**Tin-doped crystals that contain aluminium: substitution energy, density of states near the Fermi level and distance to the site's neighbours**

For 10 tin-doped crystals that contain aluminium, the substitution energy, density of states near the Fermi level and distance to the site's neighbours were computed at the PBEsol level in VASP 6.6.1 and are listed here.

| crystal | crystal structure | defect | substitution energy (eV) | DOS within 0.4 eV of the Fermi level (states/eV per atom) | mean distance to neighbours (Å) |
|---|---|---|---|---|---|
| AlInTe3 | R-3 | Sn-doped, cell of 30 atoms | 0.902 | 0.165 | 2.97 |
| NbAl3 | I4/mmm | Sn-doped, cell of 36 atoms | 0.870 | 0.183 | 2.88 |
| AlP | NiAs type | Sn-doped, cell of 72 atoms | 1.339 | 0.190 | 2.63 |
| TiTaAl6 | P4/mmm | Sn-doped, cell of 32 atoms | 0.527 | 0.283 | 2.88 |
| TaAl5CuMo | P4/mmm | Sn-doped, cell of 32 atoms | 0.410 | 0.310 | 2.85 |
| Ti2NbAl9 | C2/m | Sn-doped, cell of 36 atoms | 0.295 | 0.338 | 2.87 |
| Al4CuPt | I422 | Sn-doped, cell of 24 atoms | 0.485 | 0.355 | 3.04 |
| AlNi2AuSb2 | R3m | Sn-doped, cell of 24 atoms | -0.047 | 0.410 | 2.55 |
| Ti4Al2CN | P-3m1 | Sn-doped, cell of 32 atoms | -0.285 | 0.424 | 2.94 |
| Ti3Al5 | Pmmm | Sn-doped, cell of 32 atoms | 0.153 | 0.590 | 2.87 |

Of the crystals in the table, Sn-doped Al4CuPt had the largest distance to the site's neighbours (3.04 Å) and Sn-doped AlNi2AuSb2 the smallest distance to the site's neighbours (2.55 Å). In this table, the substitution energy and the distance to the site's neighbours showed no clear relation to each other.